### Computed values for crystals that contain phosphorus: maximum zone-centre phonon frequency without LO shift and isotopically pure lattice thermal conductivity at 300 K

Using the unnamed code with r2SCAN, the maximum zone-centre phonon frequency without LO shift and isotopically pure lattice thermal conductivity at 300 K were calculated for 6 crystals that contain phosphorus, and the results are gathered in the table. Note on the columns: the mean atomic mass is derived from the formula, not from the calculations.

\begin{tabular}{lrrr}
\hline
crystal & mean atomic mass (u) & max. phonon at Γ, no LO shift (cm⁻¹) & lattice thermal conductivity at 300 K, single isotopes (W/(m K)) \\
\hline
AuP2 (P2\_1/c) & 86 & 451 & 3.0 \\
InP (P4\_2/mnm) & 73 & 348 & 26.9 \\
ZnSnP2 (I-42d) & 62 & 356 & 43.2 \\
AlIn2P3 (Imm2) & 58 & 421 & 33.3 \\
LuPO4 (I4\_1/amd) & 45 & 1068 & 15.6 \\
CuP2 (P2\_1/c) & 42 & 491 & 2.9 \\
\hline
\end{tabular}

Broadly, crystals with a higher maximum zone-centre phonon frequency without LO shift tend to have a lower isotopically pure lattice thermal conductivity at 300 K. Still, there are departures from the trend, such as ZnSnP2 and InP. Here ZnSnP2 has the higher maximum zone-centre phonon frequency without LO shift, at 356 cm⁻¹ against 348 cm⁻¹, while its isotopically pure lattice thermal conductivity at 300 K is higher, at 43.2 W/(m K) against 26.9 W/(m K). Among these crystals, ZnSnP2 has the highest isotopically pure lattice thermal conductivity at 300 K at 43.2 W/(m K), while CuP2 has the lowest at 2.9 W/(m K).